This table gives calculated maximum atomic spin moment and band gap on the k-point mesh for 13 crystals of four elements. The calculations used r2SCAN and were run in VASP 6.6.1. Before the calculations, each structure was relaxed with PBE+U. Zero stands for any gap under 0.1 eV.

| crystal | max. spin moment of an atom (μB) | gap on the k-point mesh (eV) |
|---|---|---|
| ZnNiTe3O8 (C2) | 1.7 | 2.57 |
| La2NiGeO6 (R-3) | 1.7 | 2.55 |
| CoWO3F2 (Cmcm) | 2.8 | 1.52 |
| RbNiPtF5 (Imma) | 1.7 | 0.77 |
| SrV3MnO10 (P-1) | 2.6 | 0.69 |
| Li2V3MnO8 (P31c) | 4.4 | 0.57 |
| BaSr2V6O15 (C2) | 1.0 | 0.31 |
| Ba4CrPb3O12 (P2/m) | 2.1 | 0.00 |
| LaV4Cu3O12 (C2/m) | 1.2 | 0.00 |
| Cs2VW5O18 (Cmmm) | 0.8 | 0.00 |
| Ba2Al6FeO12 (R-3) | 3.7 | 0.00 |
| V3Tl2NiO8 (R-3m) | 1.8 | 0.00 |
| Rb2Mn3PdO6 (R3m) | 3.5 | 0.00 |

Crystals that contain nickel (4 of them) average 1.47 eV in band gap on the k-point mesh, against 0.34 eV for the remainder. In this set, the band gap on the k-point mesh and the maximum atomic spin moment seem to vary independently of each other.

Some of these crystals exist only on paper. Whether the others can all be made is not something these calculations show.